# The Young's modulus, transverse speed of sound and elastic constant C11 of crystals of space group P3m1 from calculation

Below are the Young's modulus, transverse speed of sound and elastic constant C11 of 10 crystals of space group P3m1, all calculated with PET-MAD-S 1.6 using UPET.

```
crystal     Young's modulus (GPa)  transverse speed of sound (km/s)  C11 (GPa)
Al2BAsP2                    148.8                              4.45      172.7
Al3SbAs2                     87.1                              2.98      110.6
Ga2InN3                     210.7                              3.56      295.7
Si5Ge                       132.1                              4.32      163.9
AlGaIn4Sb6                   57.9                              2.04       78.2
AlGa3Sb2P2                   92.2                              2.83      113.0
In4Sb2AsP                    61.8                              2.09       82.5
La2Au2GePb                   67.1                              1.57      114.4
Si5SnC6                     359.8                              6.10      414.1
CuAgRhIr                    208.1                              2.43      330.1
```

Crystals with a higher Young's modulus mostly have a higher elastic constant C11 as well. An exception to this is Al3SbAs2. Its Young's modulus (87.1 GPa) is higher than that of La2Au2GePb (67.1 GPa), yet its elastic constant C11 (110.6 GPa) is lower than the 114.4 GPa of La2Au2GePb. Averaged over the 4 crystals that contain antimony, the Young's modulus is 74.8 GPa. For the rest it is 187.8 GPa.